# Table of transverse speed of sound, longitudinal speed of sound, Poisson's ratio and density for crystals that contain silicon

The data set covers 11 crystals that contain silicon. For each of them the table gives the transverse speed of sound, longitudinal speed of sound, Poisson's ratio and density, calculated with PBEsol in the unnamed plane-wave code.

```json
[
  {"crystal": "Si7SnC8", "structure": "P3m1", "transverse speed of sound (km/s)": 6.5, "longitudinal speed of sound (km/s)": 10.44, "Poisson's ratio": 0.19, "density (g/cm³)": 3.886},
  {"crystal": "SiGe7", "structure": "Pmn2_1", "transverse speed of sound (km/s)": 3.1, "longitudinal speed of sound (km/s)": 5.20, "Poisson's ratio": 0.22, "density (g/cm³)": 4.976},
  {"crystal": "Si2C", "structure": "Cm", "transverse speed of sound (km/s)": 5.6, "longitudinal speed of sound (km/s)": 9.61, "Poisson's ratio": 0.24, "density (g/cm³)": 2.832},
  {"crystal": "MnAl2Si", "structure": "P6_3/mmc", "transverse speed of sound (km/s)": 4.6, "longitudinal speed of sound (km/s)": 7.98, "Poisson's ratio": 0.25, "density (g/cm³)": 4.200},
  {"crystal": "Zn2SiGeSb4", "structure": "I-4", "transverse speed of sound (km/s)": 2.4, "longitudinal speed of sound (km/s)": 4.19, "Poisson's ratio": 0.26, "density (g/cm³)": 5.413},
  {"crystal": "Al4SiSnO10", "structure": "Amm2", "transverse speed of sound (km/s)": 4.8, "longitudinal speed of sound (km/s)": 8.75, "Poisson's ratio": 0.29, "density (g/cm³)": 4.241},
  {"crystal": "Cd2SiSnP4", "structure": "I-4", "transverse speed of sound (km/s)": 2.8, "longitudinal speed of sound (km/s)": 5.14, "Poisson's ratio": 0.30, "density (g/cm³)": 4.489},
  {"crystal": "Zr2HfSi3N8", "structure": "P1", "transverse speed of sound (km/s)": 3.6, "longitudinal speed of sound (km/s)": 6.70, "Poisson's ratio": 0.30, "density (g/cm³)": 5.695},
  {"crystal": "OsSi", "structure": "CsCl type", "transverse speed of sound (km/s)": 3.1, "longitudinal speed of sound (km/s)": 5.91, "Poisson's ratio": 0.30, "density (g/cm³)": 14.350},
  {"crystal": "W2SiC", "structure": "Pmm2", "transverse speed of sound (km/s)": 2.8, "longitudinal speed of sound (km/s)": 5.49, "Poisson's ratio": 0.33, "density (g/cm³)": 13.116},
  {"crystal": "Nb2CoNi2Si4", "structure": "P3m1", "transverse speed of sound (km/s)": 3.1, "longitudinal speed of sound (km/s)": 6.44, "Poisson's ratio": 0.36, "density (g/cm³)": 6.110}
]
```

Most crystals with a higher density also come out with a higher Poisson's ratio. Compare SiGe7 with MnAl2Si. With 4.976 g/cm³ against 4.200 g/cm³, SiGe7 has a higher density, yet its Poisson's ratio of 0.22 is lower than the 0.25 of MnAl2Si. In this table OsSi reaches the highest density, 14.350 g/cm³, while Si2C has the lowest density, 2.832 g/cm³. Calculations of this kind do not show whether all of these crystals can be made, and some of them exist only on paper.